## Distance to the site's neighbours and substitution energy across point defects in crystals that contain germanium

For 9 point defects in crystals that contain germanium, the table gives the distance to the site's neighbours and substitution energy as calculated with PBEsol in GPAW 26.7.0.

| crystal | crystal structure | defect | mean distance to neighbours (Å) | substitution energy (eV) |
|---|---|---|---|---|
| RuGe | P2_13 | Sb-doped, cell of 32 atoms | 2.841 | 0.995 |
| Ge7Sn | P3m1 | Bi-doped, cell of 32 atoms | 2.716 | 0.800 |
| MoSiGe | I4mm | Ta-doped, cell of 27 atoms | 2.677 | 0.226 |
| Si2GeSn | P3m1 | Pb-doped, cell of 36 atoms | 2.616 | 0.703 |
| Si3Ge | P-6m2 | As-doped, cell of 32 atoms | 2.458 | 0.352 |
| Ge | P6_3/mmc | Ga-doped, cell of 36 atoms | 2.439 | 0.063 |
| SiGe | wurtzite | As-doped, cell of 36 atoms | 2.437 | 0.501 |
| Si7Ge | Pm | Ga-doped, cell of 32 atoms | 2.403 | 0.641 |
| Si4Ge3C | P-43m | P-doped, cell of 32 atoms | 2.317 | -0.413 |

Where the substitution energy is higher, the distance to the site's neighbours is usually larger too. Ga-doped Si7Ge goes against this: its substitution energy is higher than that of Ta-doped MoSiGe (0.641 eV against 0.226 eV), yet its distance to the site's neighbours is smaller (2.403 Å against 2.677 Å). The highest substitution energy belongs to Sb-doped RuGe at 0.995 eV, the lowest substitution energy to P-doped Si4Ge3C at -0.413 eV.